**Results for crystals that contain cobalt: mean nearest-neighbour distance, density and density of states near the Fermi level**

The table below lists the mean nearest-neighbour distance, density and density of states near the Fermi level of 10 crystals that contain cobalt, as they were calculated with r2SCAN in GPAW 26.7.0. The mean atomic mass listed in the table followed from the formula alone, not from the calculations.

<table>
<tr><th>crystal</th><th>structure</th><th>mean nearest-neighbour distance (Å)</th><th>density (g/cm³)</th><th>DOS within 0.2 eV of the Fermi level (states/eV per atom)</th><th>mean atomic mass (u)</th></tr>
<tr><td>Ti2CoRuSb2</td><td>R3m</td><td>2.552</td><td>7.705</td><td>0.842</td><td>83</td></tr>
<tr><td>TaCo3</td><td>Cu3Au type</td><td>2.552</td><td>12.639</td><td>0.688</td><td>89</td></tr>
<tr><td>TiCo</td><td>WC type</td><td>2.500</td><td>6.653</td><td>1.272</td><td>53</td></tr>
<tr><td>HfTiCo4Ge4</td><td>Cmmm</td><td>2.403</td><td>8.915</td><td>0.571</td><td>75</td></tr>
<tr><td>CoNiPtSi3</td><td>Pmm2</td><td>2.327</td><td>8.079</td><td>0.522</td><td>66</td></tr>
<tr><td>HfCoNi2Si4</td><td>Pm</td><td>2.326</td><td>7.400</td><td>0.475</td><td>58</td></tr>
<tr><td>CoNiRuSi6</td><td>Imm2</td><td>2.326</td><td>5.297</td><td>0.308</td><td>43</td></tr>
<tr><td>CoNi2PtSi4</td><td>Pm</td><td>2.298</td><td>7.914</td><td>0.277</td><td>60</td></tr>
<tr><td>LaCo2B2</td><td>I4/mmm</td><td>2.198</td><td>6.988</td><td>0.416</td><td>56</td></tr>
<tr><td>FeCoB</td><td>Fmmm</td><td>2.133</td><td>7.826</td><td>0.518</td><td>42</td></tr>
</table>

Where the density was higher, the mean atomic mass was mostly higher too. This did not hold for FeCoB and LaCo2B2. The density of FeCoB was higher (7.826 g/cm³ against 6.988 g/cm³), while its mean atomic mass was lower (42 u against 56 u). The lower density of LaCo2B2 came from the space its atoms occupied. Its volume per atom of 13.23 Å³ exceeded the 8.88 Å³ of FeCoB by enough to outweigh the heavier atoms of LaCo2B2, as density is the mean atomic mass divided by that volume. A similar density did not mean a similar mean atomic mass. The crystals Ti2CoRuSb2 and FeCoB had a density of 7.705 g/cm³ and 7.826 g/cm³, but a mean atomic mass of 83 u and 42 u. These calculations said nothing about whether all the crystals could actually be made, and several existed only on paper.